### Crystals of two elements, maximum zone-centre phonon frequency without LO shift and shear modulus from calculation

Table contents: maximum zone-centre phonon frequency without LO shift and shear modulus of 7 crystals of two elements, from PBE+D3 calculations performed with SIESTA 5.4.2.

```
crystal,structure,"max. phonon at Γ, no LO shift (cm⁻¹)",shear modulus (GPa)
AlN,wurtzite,720,119.6
GaN,wurtzite,665,107.5
InN,wurtzite,542,48.2
ZnO,wurtzite,528,32.0
AlAs,zinc blende,359,40.0
GaSb,zinc blende,221,30.0
CdSe,wurtzite,191,11.5
```

The maximum zone-centre phonon frequency without LO shift of AlN, 720 cm⁻¹, is the maximum of the set. The minimum, 191 cm⁻¹, belongs to CdSe. In most cases the shear modulus is higher where the maximum zone-centre phonon frequency without LO shift is higher. ZnO deviates from this trend: its maximum zone-centre phonon frequency without LO shift (528 cm⁻¹) exceeds that of AlAs (359 cm⁻¹), yet its shear modulus (32.0 GPa) is lower than that of AlAs (40.0 GPa).